## Formation energy, band gap, volume per atom and density across a set of crystals of two elements

Below are the formation energy, band gap, volume per atom and density of 16 crystals of two elements. All values come from calculations with PBEsol+D3(BJ) in VASP.

| crystal | structure | formation energy (eV/atom) | band gap (eV) | volume per atom (Å³) | density (g/cm³) |
|---|---|---|---|---|---|
| SnO2 | R32 | -1.313 | 2.17 | 25.4 | 3.3 |
| Ge7Pb | Pmm2 | 0.131 | 0.00 | 24.5 | 6.1 |
| Ge7Sn | Pmm2 | 0.033 | 0.00 | 23.9 | 5.5 |
| InSe | rock salt | -0.441 | 0.00 | 23.6 | 6.8 |
| CdCl2 | R-3m | -1.176 | 3.39 | 23.5 | 4.3 |
| SnS2 | CdI2 type | -0.608 | 0.99 | 21.2 | 4.8 |
| GeO2 | R32 | -1.557 | 3.04 | 19.0 | 3.0 |
| SnC | zinc blende | 0.709 | 0.83 | 15.8 | 6.9 |
| SnC | wurtzite | 0.704 | 1.03 | 15.8 | 6.9 |
| SiO2 | I-4 | -2.876 | 5.85 | 15.5 | 2.1 |
| CO2 | R32 | -0.941 | 5.84 | 9.1 | 2.7 |
| CO2 | I-4m2 | -1.066 | 7.60 | 8.0 | 3.1 |
| BeO | P4_2/mnm | -2.836 | 7.20 | 7.0 | 3.0 |
| BeO | wurtzite | -2.861 | 7.65 | 6.8 | 3.1 |
| BeO | zinc blende | -2.855 | 6.70 | 6.8 | 3.1 |
| BeO | rock salt | -2.461 | 8.37 | 5.8 | 3.6 |

The 9 crystals that contain oxygen have a mean band gap of 6.05 eV, the others one of 0.89 eV. Taken over the whole table, a smaller volume per atom is mostly found together with a larger band gap. An exception is CdCl2 against SnC (zinc blende): CdCl2 has the larger band gap of the two (3.39 eV against 0.83 eV), yet its volume per atom of 23.5 Å³ is larger than that of SnC (zinc blende) (15.8 Å³). Also at odds with the tendency are SnO2 and InSe. With 2.17 eV against 0.00 eV, SnO2 has the larger band gap, while its volume per atom is larger (25.4 Å³ compared with 23.6 Å³ for InSe).